Calculated values of change in volume per atom, maximum atomic spin moment and gap between filled and empty levels for ruthenium-doped crystals

For 8 ruthenium-doped crystals, the change in volume per atom, maximum atomic spin moment and gap between filled and empty levels were calculated with r2SCAN using the unnamed plane-wave code. The results are given in the table below.

| crystal | crystal structure | defect | change in volume (%) | max. spin moment of an atom (μB) | gap between filled and empty levels (eV) |
|---|---|---|---|---|---|
| V2O5 | Pmmn | Ru-doped, cell of 28 atoms | -0.4 | 0.409 | 0.6 |
| InSb | zinc blende | Ru-doped, cell of 32 atoms | -2.0 | 0.629 | 0.0 |
| InCuSe2 | I-42d | Ru-doped, cell of 32 atoms | -2.0 | 0.859 | 0.0 |
| Cu2ZnSnS4 | I-4 | Ru-doped, cell of 40 atoms | -0.1 | 1.191 | 0.0 |
| SnS2 | Fd-3m | Ru-doped, cell of 24 atoms | -1.5 | 1.263 | 0.1 |
| ZnTe | zinc blende | Ru-doped, cell of 32 atoms | -0.3 | 1.466 | 0.0 |
| CuInS2 | I-42d | Ru-doped, cell of 40 atoms | 0.8 | 1.907 | 0.1 |
| LiLa2FeO6 | R-3 | Ru-doped, cell of 40 atoms | 2.0 | 2.471 | 0.9 |

On the whole, the change in volume per atom and the maximum atomic spin moment rose together: crystals whose change in volume per atom was larger mostly also had a larger maximum atomic spin moment. Compared with Ru-doped InCuSe2, Ru-doped V2O5 had a larger change in volume per atom (-0.4 % against -2.0 %) but a smaller maximum atomic spin moment (0.409 μB against 0.859 μB), contrary to the trend. The maximum atomic spin moment was largest for Ru-doped LiLa2FeO6 (2.471 μB) and smallest for Ru-doped V2O5 (0.409 μB).